**Computed density and mean nearest-neighbour distance for a set of crystals of space group P-3m1**

We calculated the density and mean nearest-neighbour distance of 14 crystals of space group P-3m1 with r2SCAN, using VASP 6.6.1, and the results are collected in the following table. Unlike the other columns, the mean atomic mass is determined by the formula alone and is not a result of the calculations. Whether each of these crystals can actually be prepared lies outside the scope of such calculations, and several of them are known only as hypothetical structures.

| crystal | density (g/cm³) | mean nearest-neighbour distance (Å) | mean atomic mass (u) |
|---|---|---|---|
| MgSc2C2 | 3.418 | 2.3509 | 27.65 |
| K2GeF6 | 3.506 | 2.0366 | 29.42 |
| Ca2PF | 2.396 | 2.7965 | 32.53 |
| YSc5N6 | 4.592 | 2.2807 | 33.14 |
| Al3AsP2 | 3.601 | 2.5320 | 36.30 |
| Ba2CaTi3O9 | 5.396 | 2.1350 | 40.16 |
| Li2HfN2 | 7.447 | 2.0960 | 44.08 |
| Ti3SnPb2O9 | 7.465 | 2.1248 | 54.71 |
| Ca2MgSe3 | 3.903 | 2.8670 | 56.90 |
| Ba2TiNbS6 | 4.303 | 2.6452 | 60.78 |
| Al2SbAs | 5.026 | 2.7088 | 62.66 |
| Hf5NbN6 | 13.019 | 2.2368 | 89.12 |
| GaAu2BiO4 | 10.370 | 2.0896 | 92.08 |
| YbMg2Sb2 | 5.511 | 2.9214 | 93.04 |

The highest density in the table is that of Hf5NbN6, at 13.019 g/cm³, whereas Ca2PF, at 2.396 g/cm³, has the lowest. For most of the crystals, a higher mean atomic mass goes together with a higher density.

An exception is Ca2MgSe3: its mean atomic mass (56.90 u) is higher than that of Ba2CaTi3O9 (40.16 u), yet its density (3.903 g/cm³) is lower than that of Ba2CaTi3O9 (5.396 g/cm³). That Ca2MgSe3 is less dense than Ba2CaTi3O9 while having heavier atoms is explained by the volume per atom, which is 24.205 Å³ for Ca2MgSe3 against 12.357 Å³ for Ba2CaTi3O9. Because density is the mean atomic mass over the volume per atom, the larger volume fully accounts for the result. Another departure concerns Ba2TiNbS6, whose mean atomic mass of 60.78 u exceeds the 44.08 u of Li2HfN2, while its density of 4.303 g/cm³ is lower than the 7.447 g/cm³ obtained for Li2HfN2. Although the atoms of Ba2TiNbS6 are heavier, it is the less dense of the two because they take up more room, with a volume per atom of 23.453 Å³ against 9.828 Å³ for Li2HfN2. Since density is the mean atomic mass divided by the volume per atom, this accounts for the difference entirely.